**Data set: surface energy and mean nearest-neighbour distance of films with (110) faces**

For each of 18 films with (110) faces, the file records the surface energy and mean nearest-neighbour distance as calculated with PBE using VASP.

| crystal | crystal structure | film | surface energy (J/m²) | mean nearest-neighbour distance (Å) |
|---|---|---|---|---|
| BaMg2N2(110) | P2/m | 8.0 Å | 0.167 | 2.17 |
| CdSe(110) | zinc blende | 6.6 Å | 0.293 | 2.63 |
| In(110) | fcc | 10.1 Å | 0.353 | 3.23 |
| SrCa2BiP(110) | P4/mmm | 6.1 Å | 0.378 | 2.92 |
| Li3Sb(110) | Fm-3m | 18.5 Å | 0.537 | 2.76 |
| In2Ge2O7(110) | C2/m | 16.0 Å | 0.766 | 1.84 |
| YInN2(110) | P4/mmm | 9.6 Å | 0.783 | 2.34 |
| AlInCu(110) | half-Heusler | 8.6 Å | 0.854 | 2.62 |
| YMg(110) | CsCl type | 10.8 Å | 0.962 | 3.25 |
| Hf2TiN3(110) | I4/mmm | 6.7 Å | 1.409 | 2.15 |
| HfTiCN(110) | P4/mmm | 4.4 Å | 1.596 | 2.14 |
| MnNi(110) | P4/mmm | 12.5 Å | 1.690 | 2.49 |
| HfTiSi4(110) | F222 | 4.3 Å | 1.848 | 2.47 |
| NiCu(110) | C2/m | 7.2 Å | 2.009 | 2.42 |
| TaP(110) | I4_1md | 7.1 Å | 2.296 | 2.46 |
| FeCo2Ni2(110) | I4/mmm | 5.3 Å | 2.347 | 2.44 |
| HfN(110) | rock salt | 4.8 Å | 2.767 | 2.21 |
| IrRu(110) | P4/mmm | 3.8 Å | 2.994 | 2.57 |

There is no discernible trend connecting mean nearest-neighbour distance with surface energy in this set. AlInCu(110) (2.62 Å) and IrRu(110) (2.57 Å) are almost matched in mean nearest-neighbour distance, yet their surface energy differs noticeably, at 0.854 J/m² and 2.994 J/m² respectively.